Computed minimum optical phonon frequency, minimum direct gap, effective electron mass and maximum zone-centre phonon frequency without LO shift of crystals that contain oxygen

This entry records minimum optical phonon frequency, minimum direct gap, effective electron mass and maximum zone-centre phonon frequency without LO shift of 8 crystals that contain oxygen. The values were calculated with PBEsol, using VASP 6.6.1.

| crystal | structure | min. optical phonon at Γ (cm⁻¹) | minimum direct gap (eV) | electron mass (mₑ) | max. phonon at Γ, no LO shift (cm⁻¹) |
|---|---|---|---|---|---|
| MgAl4PbO8 | F-43m | 144 | 2.87 | 1.8 | 802.3 |
| ZrTiPb2O6 | Imm2 | -68 | 2.71 | 0.8 | 797.6 |
| K3TaNb2O9 | P4/mmm | -179 | 2.02 | 0.4 | 818.4 |
| Mg4ZnO5 | Immm | 135 | 3.50 | 0.3 | 609.1 |
| Mg2NbAlO6 | Fm-3m | -310 | 1.66 | 0.3 | 945.7 |
| TiSnPb2O6 | Fm-3m | -141 | 2.57 | 0.3 | 798.2 |
| Sr2ZrPbO6 | P4/mmm | -88 | 1.27 | 0.2 | 748.8 |
| Cd4SiSnO8 | P2/m | 23 | 0.71 | 0.2 | 762.4 |

Crystals that contain lead, 4 in all, averaged 0.8 mₑ in effective electron mass, against 0.3 mₑ for the remaining ones. Where the effective electron mass was larger, the minimum direct gap was mostly larger too. The comparison of ZrTiPb2O6 with Mg4ZnO5 ran the other way. With 0.8 mₑ against 0.3 mₑ, ZrTiPb2O6 had the larger effective electron mass, yet its minimum direct gap of 2.71 eV was smaller than the 3.50 eV of Mg4ZnO5.

Negative values in the phonon table stood for imaginary frequencies. Where they appeared, the structure was not stable in the form given. Whether every crystal listed here can actually be made was not established by these calculations. Some are known only as calculated structures.